Calculations with r2SCAN+D3(BJ)-ATM in the unnamed plane-wave code yield the mean nearest-neighbour distance, work function and surface energy of 6 films with (10-10) faces, which the table collects.

```
crystal,crystal structure,film,mean nearest-neighbour distance (Å),work function (eV),surface energy (J/m²)
NbS(10-10),NiAs type,16.9 Å,2.4573,4.1,1.12
CuPd3Sn4(10-10),P-3m1,10.7 Å,2.6685,4.4,1.17
Al3Pt2(10-10),P-3m1,7.3 Å,2.4590,4.7,2.24
MoN(10-10),P6_3/mmc,12.3 Å,2.1234,4.8,2.51
Ru2B3(10-10),P6_3/mmc,7.5 Å,1.9935,5.0,2.92
Ir3W(10-10),P6_3/mmc,14.3 Å,2.6778,5.1,3.48
```

No tendency connects the mean nearest-neighbour distance with the work function among these crystals. Of the crystals in the table, Ir3W(10-10) has the largest mean nearest-neighbour distance, 2.6778 Å, and Ru2B3(10-10) the smallest mean nearest-neighbour distance, 1.9935 Å.